Below we give the elastic constant C33 and maximum zone-centre phonon frequency without LO shift for 15 crystals of two elements, as calculated with PET-OMAD-S in UPET 0.3.1.

| crystal | C33 (GPa) | max. phonon at Γ, no LO shift (cm⁻¹) |
|---|---|---|
| LaCl3 (P6_3/m) | 39 | 210.9 |
| Mg3In2 (R-3m) | 64 | 216.9 |
| Si5Sn2 (R3m) | 129 | 465.4 |
| BaAl4 (I4/mmm) | 94 | 323.7 |
| Hf2Rh (I4/mcm) | 148 | 210.8 |
| AuC6 (P6/mmm) | 27 | 1571.1 |
| CuIr (WC type) | 383 | 246.3 |
| Ta3Ga2 (P4/mbm) | 272 | 304.9 |
| Al3Rh (P-6m2) | 228 | 348.4 |
| CaGe2 (R-3m) | 111 | 224.1 |
| NbMo2 (CdI2 type) | 289 | 225.0 |
| Ni3Se2 (R32) | 197 | 279.7 |
| B6Sb (R-3m) | 307 | 962.6 |
| AlSb (wurtzite) | 104 | 317.7 |
| KPb3 (R-3m) | 53 | 129.0 |

The elastic constant C33 ranges from 27 GPa for AuC6 to 383 GPa for CuIr. The elastic constant C33 and the maximum zone-centre phonon frequency without LO shift show no clear relation in this table.